# Point defects in crystals that contain chromium: density of states near the Fermi level and maximum atomic spin moment

Each row gives density of states near the Fermi level and maximum atomic spin moment for one of 6 point defects in crystals that contain chromium. The values come from LDA calculations in CP2K 2026.2. Relaxation of the structures was done earlier with PBE, not with the method used here.

| crystal | crystal structure | defect | DOS within 0.4 eV of the Fermi level (states/eV per atom) | max. spin moment of an atom (μB) |
|---|---|---|---|---|
| CrSb2 | Pnnm | Sn-doped, cell of 24 atoms | 0.47 | 3.4 |
| Cr2TeSe | P-3m1 | Se-on-Te antisite, cell of 32 atoms | 0.54 | 4.2 |
| Cr5Te8 | P-3m1 | 10% V | 0.57 | 3.4 |
| TiCrN2 | P4/mmm | 25% Fe | 1.12 | 0.0 |
| CrNiTe2 | P-3m1 | 16.7% Sb | 1.40 | 0.0 |
| CrNiAs | P-62m | Pb-doped, cell of 27 atoms | 1.49 | 0.0 |

In most cases, the crystal with the larger maximum atomic spin moment has the lower density of states near the Fermi level. An exception: the Se-on-Te antisite in Cr2TeSe has a larger maximum atomic spin moment than Sn-doped CrSb2 (4.2 μB against 3.4 μB), yet its density of states near the Fermi level of 0.54 states/eV per atom is higher than the 0.47 states/eV per atom of Sn-doped CrSb2.